### The mean nearest-neighbour distance, density and density of states near the Fermi level of crystals of space group P-6m2 that contain tellurium from calculation

We calculated the mean nearest-neighbour distance, density and density of states near the Fermi level of 9 crystals of space group P-6m2 that contain tellurium with optB88-vdW in SIESTA 5.4.2 and list the results below.

| crystal | mean nearest-neighbour distance (Å) | density (g/cm³) | DOS within 0.2 eV of the Fermi level (states/eV per atom) |
|---|---|---|---|
| ReWTe4 | 2.76 | 8.994 | 0.6 |
| TaWTe4 | 2.80 | 8.858 | 0.5 |
| NbWTe4 | 2.80 | 8.005 | 0.5 |
| ZrWTe2S2 | 2.72 | 7.033 | 0.6 |
| ZrNbTe2S2 | 2.73 | 5.670 | 1.0 |
| TiTeSe | 2.71 | 5.571 | 0.5 |
| ZrVTe2S2 | 2.70 | 5.530 | 0.9 |
| ZrSnTe2S2 | 2.84 | 5.385 | 0.3 |
| CdSnTe2 | 2.92 | 4.889 | 0.3 |

The mean nearest-neighbour distance ranges from 2.70 Å for ZrVTe2S2 to 2.92 Å for CdSnTe2. The density of states near the Fermi level broadly decreases as the mean nearest-neighbour distance increases across the table. One departure from this trend concerns ReWTe4 and TiTeSe. Although the mean nearest-neighbour distance of ReWTe4 is larger (2.76 Å versus 2.71 Å), its density of states near the Fermi level is higher (0.6 states/eV per atom versus 0.5 states/eV per atom).